Calculations with PW91, run in SIESTA, gave the volume per atom, minimum direct gap and density of 13 crystals that contain nitrogen, which are listed in the table. The column for mean atomic mass was filled in from the formulas, not from the calculations.

\begin{tabular}{lrrrrr}
\hline
crystal & structure & mean atomic mass (u) & volume per atom (Å³) & minimum direct gap (eV) & density (g/cm³) \\
\hline
Ga2InN3 & P3m1 & 49 & 13.4 & 0.3 & 6.127 \\
ScN & P6\_3/mmc & 29 & 13.6 & 1.1 & 3.611 \\
AlBPN & P3m1 & 21 & 11.8 & 1.4 & 2.922 \\
Sc2AlN3 & P-3m1 & 26 & 10.5 & 1.9 & 4.177 \\
BC2N & P222\_1 & 12 & 6.0 & 2.2 & 3.375 \\
ScGaN2 & P3m1 & 36 & 13.3 & 2.2 & 4.465 \\
ScGa2B3N6 & P3m1 & 25 & 9.3 & 2.5 & 4.501 \\
Li2HfN2 & P-3m1 & 44 & 10.2 & 2.7 & 7.170 \\
Si3N4 & I-43d & 20 & 9.8 & 4.1 & 3.379 \\
Si2CN4 & Aea2 & 18 & 13.5 & 4.2 & 2.176 \\
AlN & zinc blende & 20 & 10.7 & 4.2 & 3.176 \\
AlBN2 & P3m1 & 16 & 8.4 & 5.0 & 3.255 \\
BN & wurtzite & 12 & 6.0 & 8.3 & 3.432 \\
\hline
\end{tabular}

Crystals with a higher mean atomic mass mostly had a higher density as well. Against this tendency, AlBPN had a higher mean atomic mass than BN (21 u against 12 u) but a density that was lower (2.922 g/cm³ against 3.432 g/cm³).

The volume per atom explained the result: 11.8 Å³ for AlBPN against 6.0 Å³ for BN. This difference more than made up for the heavier atoms of AlBPN, so AlBPN was the less dense crystal. A mean density of 5.031 g/cm³ was found for the 3 crystals that contain gallium, and one of 3.667 g/cm³ for all others.